We calculated the net spin moments per atom for 12 crystals of four elements and collected the results in the table below. The method was PBE, and the program was GPAW. As a first step, done beforehand, the crystal structures had been relaxed with PBEsol. Unlike the other columns, the mean atomic mass needed no calculation. We worked it out from the formula.

```
crystal     structure  net moment per atom (μB)  mean atomic mass (u)
MnGaFeBi       Pmn2_1                     1.185                  97.4
YGaFe3Bi        P-6m2                     0.883                  89.2
CoCuAgPd         P3m1                     0.490                  84.2
Y2AlFe2Sb        Amm2                     0.413                  73.0
Ce2LuYO6         P3m1                     0.200                  64.0
TlNiAgF4         I4mm                     0.286                  63.8
TiAlBi2O6        I4mm                     0.063                  58.9
La2TiMnS6       Fm-3m                     0.271                  57.3
La2TiGaO6      P4/mmm                     0.065                  49.1
FeCo6RuSi8         R3                     0.102                  45.9
Ca2HfRuO6        I4/m                     0.200                  45.6
Cs2LiCoF6        R-3m                     0.400                  44.6
```

As a rule, a larger net spin moment per atom went along with a higher mean atomic mass in this table. The rule was a tendency, and it had exceptions. The trend did not hold for every pair. Cs2LiCoF6 had the larger net spin moment per atom (0.400 μB against 0.063 μB), yet its mean atomic mass (44.6 u) was lower than that of TiAlBi2O6 (58.9 u). The mean net spin moment per atom was 0.711 μB for the 3 crystals that contain gallium and 0.269 μB for all the others.